For 17 point defects in crystals that contain bismuth, the distance to the site's neighbours and change in volume per atom were calculated with PET-OMAD-S, using UPET 0.3.1, and are summarised in the table.

```
crystal       crystal structure                                                             defect  mean distance to neighbours (Å)  change in volume (%)
AuBiO3                     Ama2                                                            16.7% N                            1.958                  -0.7
La2BiO2                  I4/mmm                                                              10% C                            2.372                   3.7
AlGaBiAs                    R3m                                         Zn-doped, cell of 28 atoms                            2.576                  -0.6
LuNiBi                    I-4m2  Te-doped, −1% biaxial strain in the (001) plane, cell of 24 atoms                            2.689                  -0.2
AlGaBi2                    P3m1                     25% Si, +2% biaxial strain in the (0001) plane                            2.762                  -0.2
Bi3As5                      R3m                                                              5% Ge                            2.802                   0.0
K2AgBiSb2                 P-4m2                                         Hf-doped, cell of 24 atoms                            2.810                  -2.5
AlInBiP                      Pm                                         Te-doped, cell of 32 atoms                            2.834                  -0.2
BiSbTe3                    C2/m                                                            8.33% P                            2.839                  -4.3
InAu2Bi                   P-6m2                                                           12.5% Ag                            2.884                  -0.7
Li2ZrRh4Bi                 R-3m                                                             25% Ag                            2.975                   5.9
BiSb3                       R3m                                         Sn-doped, cell of 28 atoms                            3.102                  -0.2
InBi                     P4/nmm                                                           12.5% Sn                            3.151                  -1.6
Bi2Sb4Te7Se2                 Cm                                                            7.14% I                            3.203                   1.2
RbBi2               cubic Laves                                         Pb-doped, cell of 24 atoms                            3.352                   0.0
Ba2Ag2BiP                 P-6m2                                                           12.5% Cs                            3.636                   1.9
KBi2                   I4_1/amd                    25% Sr, +3.6% biaxial strain in the (001) plane                            3.963                  -1.1
```

A clear connection between the change in volume per atom and the distance to the site's neighbours is not apparent in these data.